This table covers 16 films with (001) faces. Its columns show the density of states near the Fermi level and work function. Each value is the result of a calculation with PBEsol, done in VASP 6.6.1.

| crystal | crystal structure | film | DOS within 0.2 eV of the Fermi level (states/eV per atom) | work function (eV) |
|---|---|---|---|---|
| W(001) | bcc | 4.7 Å | 1.779 | 4.3 |
| La(001) | fcc | 15.3 Å | 1.584 | 2.9 |
| Ru(001) | – | 9 Å, Ru at the surface | 1.469 | 5.0 |
| AlPd16Si(001) | – | 8 Å, Si at the surface | 1.221 | 5.1 |
| Hf2Ta3(001) | – | 9 Å, Hf at the surface | 1.188 | 3.5 |
| Ti3Nb2Ge10(001) | – | 11 Å, Nb at the surface | 0.833 | 4.2 |
| CrB(001) | Cmcm | 11.6 Å | 0.730 | 4.8 |
| CaAg(001) | – | 14 Å, Ag at the surface | 0.623 | 3.1 |
| NbAl12(001) | Im-3 | 11.4 Å | 0.433 | 4.2 |
| PdSi(001) | – | 12 Å, Si at the surface | 0.399 | 4.6 |
| MgHg2(001) | – | 14 Å, Hg at the surface | 0.385 | 4.1 |
| Mg2CdHg3(001) | – | 14 Å, Cd at the surface | 0.379 | 4.0 |
| AuSb2(001) | Pa-3 | 10.0 Å | 0.367 | 4.3 |
| AuSn2Sb2(001) | C2/c | 6.5 Å | 0.358 | 4.4 |
| GaAu(001) | – | 13 Å, Ga at the surface | 0.345 | 4.4 |
| Mg2MnB6(001) | C2/m | 12.3 Å | 0.334 | 3.7 |

W(001) has the highest density of states near the Fermi level in the table, at 1.779 states/eV per atom. Mg2MnB6(001) has the lowest, at 0.334 states/eV per atom. There is no obvious pattern between the work function and the density of states near the Fermi level in these data.